Computed mean nearest-neighbour distance, elastic constant C11 and elastic constant C33 of crystals of space group I-4

For 12 crystals of space group I-4, the table gives the mean nearest-neighbour distance, elastic constant C11 and elastic constant C33 that VASP yields at the PBEsol level.

```
crystal     mean nearest-neighbour distance (Å)  C11 (GPa)  C33 (GPa)
Al2HgS4                                  2.3038      58.93      59.72
LiGeBS4                                  2.0363      73.80      62.08
Si5SnN8                                  1.7568     335.26     308.67
Li2CuPS4                                 2.1804      68.94      61.66
MoSnSe4                                  2.4016      21.32      29.24
MgHgSn2As4                               2.6188      71.83      70.73
LiAgB2Te4                                2.3892      84.30      64.06
Zn2GaPN4                                 1.7867     287.56     276.08
ZnIn2S4                                  2.3751      50.61      54.25
AlGa4As5                                 2.4536     118.07     109.20
NaLiAsPN4                                1.8212     235.26     129.17
Ga4InN5                                  1.9671     275.14     248.23
```

- Of all entries, MgHgSn2As4 has the largest mean nearest-neighbour distance, at 2.6188 Å, and Si5SnN8 has the smallest, at 1.7568 Å.
- Crystals with a higher elastic constant C11 mostly have a smaller mean nearest-neighbour distance.
- AlGa4As5 and Al2HgS4 run against this tendency: AlGa4As5 has the higher elastic constant C11 of the two (118.07 GPa against 58.93 GPa), yet its mean nearest-neighbour distance, 2.4536 Å, is larger than that of Al2HgS4, 2.3038 Å.